Table of work function and density of states near the Fermi level for films with (10-10) faces

The table lists the calculated work function and density of states near the Fermi level of 18 films with (10-10) faces, obtained with PBEsol in SIESTA. Structures had previously been relaxed with PBE.

```
crystal	crystal structure	film	work function (eV)	DOS within 0.2 eV of the Fermi level (states/eV per atom)
Re2C(10-10)	P6_3/mmc	9.9 Å	4.74	0.49
AgAu(10-10)	R-3m	5.9 Å	4.71	0.40
Ru(10-10)	hcp	7.1 Å	4.67	1.46
NiPdSi(10-10)	P-62m	21.3 Å	4.66	0.29
CoRu(10-10)	P-3m1	6.9 Å	4.65	1.34
WC(10-10)	NiAs type	5.1 Å	4.65	0.75
MnCdTe2(10-10)	P-3m1	3.7 Å	4.60	0.38
AlCu(10-10)	R-3m	4.0 Å	4.34	0.48
GePb2C(10-10)	P6_3mc	10.7 Å	4.26	0.40
ReMo(10-10)	R-3m	4.8 Å	4.23	1.22
TiS(10-10)	NiAs type	8.5 Å	3.91	1.17
Ti4Al2CN(10-10)	P-3m1	10.5 Å	3.25	0.72
Zr2NbN3(10-10)	P-3m1	5.6 Å	3.24	0.64
Ti2AlC(10-10)	P6_3/mmc	13.3 Å	3.20	0.59
Ta2C(10-10)	CdI2 type	10.8 Å	3.17	0.65
NbN(10-10)	NiAs type	10.3 Å	3.15	0.54
ZrN(10-10)	NiAs type	11.1 Å	2.70	0.38
Li5Bi(10-10)	R32	4.5 Å	2.31	0.39
```

The table shows no clear relation between density of states near the Fermi level and work function. The work function averages 3.08 eV among the 4 crystals that contain nitrogen and 4.15 eV among the rest.